For 13 crystals of space group Pm that contain tellurium, the formation energy and band gap were calculated in GPAW 26.7.0 at the PBEsol level and are listed in the table. Mean atomic masses come directly from the formulas, not from the calculations.

```
crystal        formation energy (eV/atom)  mean atomic mass (u)  band gap (eV)
Mg3ZnGe4Te12                       -0.205                 98.00          0.000
MgGeTe3                            -0.260                 95.95          0.185
Sn4Te3S                            -0.303                111.21          0.000
MgZn7Te8                           -0.439                 93.92          1.277
Cd3HgTe4                           -0.319                131.03          0.303
MgCd7Te2Se2S4                      -0.611                 84.53          0.312
PtSn3Te2Se3S3                      -0.313                 94.96          0.000
Au2PTe3I2                          -0.119                132.69          0.000
Pd2PtSnTe4                         -0.258                129.63          0.000
Hg2Pb2TeSe3                        -0.289                147.51          0.569
Cs4Hg2Te3S                         -0.786                134.77          1.739
TaWTe3S                            -0.359                129.94          0.000
Ga4Tl4TeSe2S5                      -0.538                 96.39          0.315
```

Averaged over the 3 crystals that contain mercury, the band gap is 0.870 eV. For the rest it is 0.209 eV. Sorting by band gap roughly reverses the order by formation energy: a larger band gap mostly goes with a lower formation energy. Hg2Pb2TeSe3 and TaWTe3S break the pattern. Hg2Pb2TeSe3 has the larger band gap, 0.569 eV to 0.000 eV, but its formation energy is higher, -0.289 eV/atom to -0.359 eV/atom. A further case is MgGeTe3 against PtSn3Te2Se3S3: band gap of 0.185 eV for MgGeTe3 and 0.000 eV for PtSn3Te2Se3S3, so MgGeTe3 has the larger band gap, whereas the formation energy of MgGeTe3 is higher (-0.260 eV/atom against -0.313 eV/atom).